Calculated density and lattice parameter a for crystals of space group P-3m1 that contain antimony

The table below lists the density and lattice parameter a of 10 crystals of space group P-3m1 that contain antimony, as calculated with PET-OMat-S+D3(BJ) in UPET. The mean atomic mass follows from the formula and is therefore not a calculated result.

| crystal | density (g/cm³) | a (Å) | mean atomic mass (u) |
|---|---|---|---|
| Sb2S3 | 4.7 | 3.88 | 68 |
| Sb2Se3 | 5.9 | 4.02 | 96 |
| Cd2Sb2Te5 | 6.9 | 4.31 | 123 |
| SnBi2Sb2Te7 | 7.1 | 4.38 | 139 |
| Mg3Sb2 | 4.2 | 4.53 | 63 |
| SrMg2Sb2 | 4.3 | 4.69 | 76 |
| BaMg2Sb2 | 4.5 | 4.75 | 86 |
| K2Al2Sb2O7 | 3.6 | 5.68 | 38 |
| Rb2Al2Sb2O7 | 4.1 | 5.71 | 45 |
| Cs2Al2Sb2O7 | 4.4 | 5.75 | 52 |

A tendency can be seen in the table: a larger lattice parameter a mostly comes with a lower density. An exception is SnBi2Sb2Te7. Its lattice parameter a of 4.38 Å exceeds the 3.88 Å of Sb2S3, but its density, 7.1 g/cm³, is higher than that of Sb2S3, 4.7 g/cm³.

Calculations of this kind do not show whether all of these crystals can be made, and some of them exist only on paper.